**Computed change in volume per atom, distance to the site's neighbours and maximum gap near the Fermi level for a set of point defects in crystals that contain oxygen**

The table below lists the change in volume per atom, distance to the site's neighbours and maximum gap near the Fermi level of 11 point defects in crystals that contain oxygen, calculated with PBEsol in the unnamed plane-wave code.

```
crystal	crystal structure	defect	change in volume (%)	mean distance to neighbours (Å)	max. gap near the Fermi level (eV)
Mg2SiO4	P-3m1	B-doped, cell of 42 atoms	-1.50	1.50	4.5
La2Ti2O7	Cmc2_1	3.57% N	0.23	1.89	1.8
SrTiO3	I4/mcm	Au-doped, cell of 40 atoms	1.31	2.04	0.7
Ta2O5	Pmmn	5% Si	2.47	2.06	1.3
Al3GaO6	Cm	Zn-doped, cell of 30 atoms	1.89	2.08	3.7
LaY3O6	P3m1	Zr-doped, cell of 40 atoms	-0.82	2.10	3.8
MnNiHO3	Cmc2_1	Au-doped, cell of 24 atoms	3.18	2.15	0.5
BaZn2O3	Immm	10% In	3.10	2.15	1.2
Mg3ZnO4	Pm-3m	8.33% Bi	7.72	2.32	2.0
HfO2	P2_1/c	Na-doped, cell of 24 atoms	2.51	2.33	3.9
Sr2Hf3O8	C2/m	P-doped, cell of 26 atoms	2.76	2.60	2.1
```

As a rule, though not in every case, the change in volume per atom is larger where the distance to the site's neighbours is larger. The tendency does not hold for Na-doped HfO2 and Au-doped MnNiHO3. The distance to the site's neighbours is 2.33 Å for Na-doped HfO2 and 2.15 Å for Au-doped MnNiHO3, while the change in volume per atom is 2.51 % and 3.18 % respectively, so the change in volume per atom of Na-doped HfO2 is smaller. The change in volume per atom ranges from -1.50 % for B-doped Mg2SiO4 to 7.72 % for Mg3ZnO4 with 8.33% Bi.